### Electron affinity, minimum direct gap and ionisation energy of films that contain phosphorus

Using GPAW with PBE+D3(BJ), we computed the electron affinity, minimum direct gap and ionisation energy of 15 films that contain phosphorus. The table gives the values. We did not relax the structures again. They had been relaxed earlier with PBEsol.

```
crystal            crystal structure    film  electron affinity (eV)  minimum direct gap (eV)  ionisation energy (eV)
AlInAsP(11-20)                   R3m  12.2 Å                     4.0                    1.379                   5.015
GaTlAsP(11-20)                   R3m   8.3 Å                     4.1                    0.878                   5.020
Ga3InAs2P2(010)                   Cm  10.0 Å                     4.2                    1.154                   5.089
Al5AsP4(100)                     I-4  17.4 Å                     4.6                    1.050                   5.156
AlGa4InAs2P4(010)                 Cm  17.8 Å                     4.4                    1.233                   5.177
Ga2AsP(010)                       Cm  11.7 Å                     3.9                    1.634                   5.192
AlIn2P3(010)                    Imm2  18.2 Å                     3.9                    1.563                   5.208
GaP(110)                 zinc blende  15.4 Å                     4.1                    1.816                   5.269
AlGaInP3(010)                   Imm2   7.9 Å                     4.2                    1.596                   5.381
Al2InAsP2(100)                  Imm2   6.0 Å                     4.9                    0.769                   5.398
BP(10-10)                   wurtzite   5.5 Å                     4.5                    1.664                   5.431
AlGaSbP(11-20)                  P3m1   4.1 Å                     3.8                    1.696                   5.442
Al3GaP4(010)                      Cm   9.6 Å                     3.8                    1.995                   5.624
AlGa2P2N(11-20)                 P3m1   3.6 Å                     3.5                    2.350                   5.788
Al4AsP3(010)                      Cm   3.9 Å                     3.8                    2.270                   5.923
```

Al2InAsP2(100) came out with the largest electron affinity, 4.9 eV, while AlGa2P2N(11-20) had the smallest electron affinity, 3.5 eV. In most cases, the crystals with the larger electron affinity showed the smaller minimum direct gap. Comparing BP(10-10) with GaTlAsP(11-20) gave an exception. BP(10-10) had a larger electron affinity, 4.5 eV against 4.1 eV, and still a minimum direct gap that was larger, 1.664 eV against 0.878 eV.